The table below lists the ionisation energy and surface energy of 7 films with (010) faces that contain bismuth, all calculated with PBE in SIESTA.

| crystal | crystal structure | film | ionisation energy (eV) | surface energy (J/m²) |
|---|---|---|---|---|
| BaLaBi(010) | Imm2 | 5.2 Å | 0.8 | 0.6 |
| BaSrBi(010) | Imm2 | 5.3 Å | 0.3 | 0.5 |
| Sc2BiN3(010) | Immm | 4.8 Å | 3.4 | 0.4 |
| BiSb3Te4Se2(010) | Cm | 6.3 Å | 4.4 | 0.3 |
| Bi2Sb2Te3Se3(010) | Cm | 8.4 Å | 5.0 | 0.3 |
| Ge2BiSbTe5(010) | Cm | 9.2 Å | 4.5 | 0.2 |
| BiSeI(010) | Pnma | 8.4 Å | 5.7 | 0.2 |

If we take the 3 crystals that contain tellurium, their surface energy averages 0.3 J/m². For the rest of the table the average is 0.4 J/m². In most of the table, the surface energy falls as the ionisation energy rises, so that a higher ionisation energy tends to come with a lower surface energy. BaLaBi(010) and BaSrBi(010) go against this. Although BaLaBi(010) has the higher ionisation energy of the two (0.8 eV and 0.3 eV), its surface energy of 0.6 J/m² is higher than the 0.5 J/m² of BaSrBi(010).